## Computed densities of states near the Fermi level in crystals that contain copper

For 7 crystals that contain copper, the densities of states near the Fermi level were calculated with optB88-vdW, using SIESTA. The values are collected below. Before these calculations, the structures had been relaxed with PBE+D3(BJ). The mean atomic mass is not a calculated result. It follows directly from the formula.

| crystal | mean atomic mass (u) | DOS within 0.2 eV of the Fermi level (states/eV per atom) |
|---|---|---|
| InCuBr4 (P3m1) | 83.00 | 1.129 |
| Al2CuSiO6 (P-3m1) | 24.16 | 0.299 |
| CuScO2 (P4/mmm) | 35.12 | 0.298 |
| GaCuSeS (P-6m2) | 61.08 | 0.441 |
| GaCuO2 (P4mm) | 41.32 | 0.344 |
| Ga2Cu2TeSe3 (R3m) | 78.88 | 0.463 |
| InCuO2 (P4mm) | 52.59 | 0.296 |

- No crystal here has a density of states near the Fermi level above that of InCuBr4, which is 1.129 states/eV per atom, and none has one below that of InCuO2, which is 0.296 states/eV per atom.
- Crystals with a higher mean atomic mass mostly have a higher density of states near the Fermi level as well, though not in every case.
- One case against the tendency: InCuO2 has a mean atomic mass of 52.59 u and Al2CuSiO6 one of 24.16 u, but the density of states near the Fermi level of InCuO2 (0.296 states/eV per atom) is lower than that of Al2CuSiO6 (0.299 states/eV per atom).